## Films with (010) faces and their surface energy and ionisation energy

This table holds calculated values for 6 films with (010) faces. It gives their surface energy and ionisation energy. PBEsol in Quantum ESPRESSO was used.

```
crystal	crystal structure	film	surface energy (J/m²)	ionisation energy (eV)
Hg3SeS2(010)	Cm	19.0 Å	0.203	5.34
BaNiF4(010)	Cmc2_1	7.2 Å	0.291	5.69
AlGa2In2P5(010)	Cm	4.0 Å	0.651	5.62
ZnGeN2(010)	Pna2_1	16.0 Å	1.797	6.05
Ge2SiN4(010)	P2_1/m	6.0 Å	2.272	6.26
Si2GeN4(010)	P2_1/m	7.4 Å	2.617	5.87
```

Crystals with a higher surface energy mostly have a higher ionisation energy. Compare AlGa2In2P5(010) and BaNiF4(010). AlGa2In2P5(010) has a higher surface energy, 0.651 J/m² against 0.291 J/m². Yet its ionisation energy is lower, 5.62 eV against 5.69 eV. Mean surface energy of the 3 crystals that contain germanium: 2.229 J/m². Mean surface energy of the others: 0.382 J/m².